**Densities of states near the Fermi level of crystals of two elements from calculation**

The table below lists the densities of states near the Fermi level of 12 crystals of two elements, calculated at the LDA level with GPAW. Structural relaxation preceded these calculations and was done with r2SCAN. The mean atomic mass given in the table follows from the composition alone and does not depend on the calculations.

```
crystal  structure  mean atomic mass (u)  DOS within 0.2 eV of the Fermi level (states/eV per atom)
NbW6          C2/m                170.85                                                       0.39
GaW3         Pm-3n                155.31                                                       0.39
InAg          C2/m                111.34                                                       0.32
TaSi          Pnma                104.52                                                       0.54
Ir2B3         C2/m                 83.37                                                       0.31
SiSn          Iba2                 73.40                                                       0.22
Al2Cu    CdI2 type                 39.17                                                       0.27
Al7Cu         C2/m                 31.55                                                       0.37
Si7C          Amm2                 26.08                                                       0.09
Si3C          Cmcm                 24.07                                                       0.12
Si5C3           Cm                 22.06                                                       0.11
SiC           Pmma                 20.05                                                       0.21
```

The highest density of states near the Fermi level in the table is found for TaSi, at 0.54 states/eV per atom, and the lowest for Si7C, at 0.09 states/eV per atom. Across the table, the density of states near the Fermi level generally follows the mean atomic mass: where the mean atomic mass is higher, the density of states near the Fermi level is usually higher too.

For Si7C and SiC the tendency does not hold. With 26.08 u, the mean atomic mass of Si7C is higher than the 20.05 u of SiC, yet its density of states near the Fermi level, 0.09 states/eV per atom, is lower than 0.21 states/eV per atom. For the 4 crystals that contain carbon, the mean density of states near the Fermi level amounts to 0.13 states/eV per atom, whereas the other crystals have a mean of 0.35 states/eV per atom.